Crystals that contain boron and their calculated effective electron mass and density

The table below lists the effective electron mass and density of 8 crystals that contain boron, calculated with r2SCAN+rVV10 in the unnamed plane-wave code.

```
crystal      structure  electron mass (mₑ)  density (g/cm³)
Ga2B2AsN3         Pmm2                0.36              4.1
AlInBN3           P3m1                0.28              5.1
BN                 R3m                0.49              2.3
Al3B4N7             Cm                0.46              2.5
BAs        zinc blende                0.28              5.2
GaB2PN2           Amm2                0.39              3.2
BP         zinc blende                0.30              3.0
BSb        zinc blende                0.32              6.1
```

There is a general tendency for the effective electron mass to be smaller in crystals whose density is higher, with some departures. One departure from the trend: Ga2B2AsN3 has a higher density than BP (4.1 g/cm³ versus 3.0 g/cm³), while its effective electron mass is larger (0.36 mₑ versus 0.30 mₑ). Of the crystals listed, 5 contain nitrogen. Their mean effective electron mass is 0.40 mₑ, while the others have a mean of 0.30 mₑ. For BP 0.30 mₑ, BAs 0.28 mₑ, BSb 0.32 mₑ, with one element exchanged down the periodic table, the effective electron mass is not monotonic.

As a caveat, the calculations do not demonstrate that all of these crystals can be produced. Some of them have so far been described only on paper.